Calculated values of change in volume per atom, substitution energy and distance to the site's neighbours are reported here for 9 gold-doped crystals. All calculations used r2SCAN+D3(BJ) as implemented in the unnamed plane-wave code.

| crystal | crystal structure | defect | change in volume (%) | substitution energy (eV) | mean distance to neighbours (Å) |
|---|---|---|---|---|---|
| ZrO2 | P2_1/c | Au-doped, cell of 24 atoms | 0.305 | 12.965 | 2.2176 |
| SiC | zinc blende | Au-doped, cell of 54 atoms | 1.490 | 6.486 | 2.1141 |
| TiSe2 | CdI2 type | Au-doped, cell of 27 atoms | 0.367 | 4.886 | 2.6188 |
| ZnCdSi2As4 | I-4 | Au-doped, cell of 64 atoms | 0.290 | 1.397 | 2.5235 |
| HgS | zinc blende | Au-doped, cell of 54 atoms | -0.648 | 1.320 | 2.4598 |
| CuSbS2 | Pnma | Au-doped, cell of 32 atoms | 1.426 | 1.093 | 2.4772 |
| Nb2PdSe2S4 | C2/m | Au-doped, cell of 45 atoms | 0.527 | 1.089 | 2.4257 |
| Cd3Hg3Te4Se2 | Cm | Au-doped, cell of 24 atoms | -1.459 | 0.742 | 2.6949 |
| In2Ag | I4/mcm | Au-doped, cell of 24 atoms | -0.066 | -0.499 | 2.9110 |

- Of all entries, Au-doped ZrO2 shows the highest substitution energy (12.965 eV) and Au-doped In2Ag the lowest (-0.499 eV).
- The data show a tendency for distance to the site's neighbours to decrease as substitution energy increases: entries with a higher substitution energy mostly have a smaller distance to the site's neighbours.
- Compared with Au-doped Nb2PdSe2S4, Au-doped TiSe2 has a higher substitution energy (4.886 eV against 1.089 eV) but a larger distance to the site's neighbours (2.6188 Å against 2.4257 Å), contrary to the tendency.

The energies below are for neutral defects and assume that atoms are exchanged with the pure elements.